Using PBEsol in Quantum ESPRESSO, formation energy, lattice parameter c, mean nearest-neighbour distance and density were calculated for 7 crystals of space group P31m that contain oxygen, and the table gives the results.

```
crystal  formation energy (eV/atom)  c (Å)  mean nearest-neighbour distance (Å)  density (g/cm³)
Cd5SnO6                       −1.05   5.77                               2.1375            6.602
Cd5CuO6                       −0.86   5.58                               2.0818            6.568
MgCd5O6                       −1.28   5.60                               2.0940            6.174
Zn2CdO3                       −1.29   5.43                               1.9963            6.135
MgZn5O6                       −1.68   5.20                               1.9697            5.240
MgZn2O3                       −1.88   5.17                               1.9695            4.758
Na6S5O                        −0.90   5.22                               2.2706            2.087
```

Cd5SnO6 shows the largest lattice parameter c here (5.77 Å), MgZn2O3 the smallest (5.17 Å). On the whole, the crystals with a higher density are also those with a larger lattice parameter c, with some exceptions. Compare Cd5CuO6 with MgCd5O6: Cd5CuO6 has the higher density, 6.568 g/cm³ against 6.174 g/cm³, and still its lattice parameter c (5.58 Å) is smaller than that of MgCd5O6 (5.60 Å). On average, the lattice parameter c is 5.59 Å for the 4 crystals that contain cadmium and 5.20 Å for the others.